# Data for crystals that contain sodium: calculated volume per atom, band gap, effective electron mass and density

The table below lists the volume per atom, band gap, effective electron mass and density of 11 crystals that contain sodium. All values were calculated with PBE in GPAW 26.7.0.

| crystal | volume per atom (Å³) | band gap (eV) | electron mass (mₑ) | density (g/cm³) |
|---|---|---|---|---|
| NaCuTe (P4/nmm) | 23.12 | 0.616 | 0.094 | 5.13 |
| Na2PdC2 (P-3m1) | 18.46 | 0.843 | 0.230 | 3.17 |
| NaLi2Bi3S6 (C2/m) | 22.67 | 1.413 | 0.261 | 5.23 |
| Na3BrO (Pm-3m) | 19.60 | 1.887 | 0.303 | 2.79 |
| Na3ClO (Pm-3m) | 18.71 | 2.059 | 0.358 | 2.14 |
| Na3Li4AgS4 (P-43m) | 19.41 | 2.244 | 0.294 | 2.37 |
| Na2CO3 (P6_3/mmc) | 12.73 | 3.210 | 0.611 | 2.30 |
| NaCl (CsCl type) | 21.52 | 3.977 | 0.373 | 2.25 |
| Cs2NaInF6 (Fm-3m) | 18.59 | 5.374 | 0.566 | 4.62 |
| NaF (rock salt) | 12.94 | 6.119 | 0.566 | 2.69 |
| Rb3NaMg4F12 (Im-3m) | 13.66 | 6.693 | 0.503 | 3.67 |

Broadly, the band gap follows the effective electron mass: a larger effective electron mass mostly goes with a larger band gap. Na2CO3 and Rb3NaMg4F12 show an exception. The effective electron mass is larger for Na2CO3 (0.611 mₑ, against 0.503 mₑ for Rb3NaMg4F12), yet the band gap of Na2CO3 is smaller: 3.210 eV against 6.693 eV.

Calculations of this kind do not show whether all of these crystals can be made. Some of them exist only on paper.